Calculated values only: band gaps of 9 crystals that contain mercury, obtained with GPAW at the r2SCAN+D3(BJ) level. All calculations start from structures relaxed with PBE+D3(BJ). The mean atomic mass is not a calculated result. It follows directly from the formula.

| crystal | structure | band gap (eV) | mean atomic mass (u) |
|---|---|---|---|
| MgHgCl4 | P-4m2 | 2.85 | 61.1 |
| CuHgBr2 | P-4m2 | 0.00 | 106.0 |
| Hg2PCl | P3m1 | 0.00 | 116.9 |
| ZnHgAsI | P3m1 | 0.15 | 116.9 |
| CdHgAsBr | P3m1 | 0.00 | 117.0 |
| ZnHg2Se3 | C2 | 0.98 | 117.2 |
| HgICl | P-4m2 | 1.18 | 121.0 |
| GaHgTe2 | P-6m2 | 0.00 | 131.4 |
| HgIBr | P-4m2 | 1.27 | 135.8 |

No clear relation between mean atomic mass and band gap shows up in this table. Splitting the table, the 3 crystals that contain chlorine give a mean band gap of 1.34 eV, and the remaining ones 0.40 eV.